# Band gap and effective electron mass for a set of crystals that contain oxygen

Here are the band gap and effective electron mass I calculated for 11 crystals that contain oxygen, using PBE+D3 as implemented in GPAW. I should add that the structures used here had already been relaxed with PBE. The column with the mean atomic mass needs no calculation, as it is fixed by the formula.

| crystal | structure | band gap (eV) | electron mass (mₑ) | mean atomic mass (u) |
|---|---|---|---|---|
| AlIn3O6 | Cm | 0.963 | 0.18 | 46.74 |
| GeO2 | Pbcn | 1.280 | 0.18 | 34.88 |
| ZnGa4CdO8 | C2/m | 0.733 | 0.18 | 41.76 |
| MgZn3O4 | Pm | 1.267 | 0.21 | 35.56 |
| Mg2Zn3CdO6 | P3m1 | 1.211 | 0.22 | 37.76 |
| AlGa2InO6 | R3 | 2.375 | 0.23 | 37.72 |
| MgZnGe2O6 | C2/c | 2.342 | 0.30 | 33.09 |
| SiGe3N4O2 | P1 | 3.063 | 0.39 | 33.40 |
| LiH2ClO | Cmcm | 5.393 | 0.47 | 12.08 |
| CsLuS2O8 | C2/m | 5.623 | 0.56 | 41.67 |
| BaSnP2O8 | C2/m | 3.707 | 0.69 | 37.16 |

Averaged over the 4 crystals that contain zinc, the effective electron mass is 0.23 mₑ, compared with 0.39 mₑ for the rest. The band gap and the effective electron mass broadly go together here, so that a larger band gap usually comes with a larger effective electron mass. GeO2 and Mg2Zn3CdO6 go against the trend. With a band gap of 1.280 eV, GeO2 lies above Mg2Zn3CdO6 at 1.211 eV, while its effective electron mass is smaller, at 0.18 mₑ against 0.22 mₑ. Keep in mind that PBE+D3 usually gives band gaps smaller than those measured.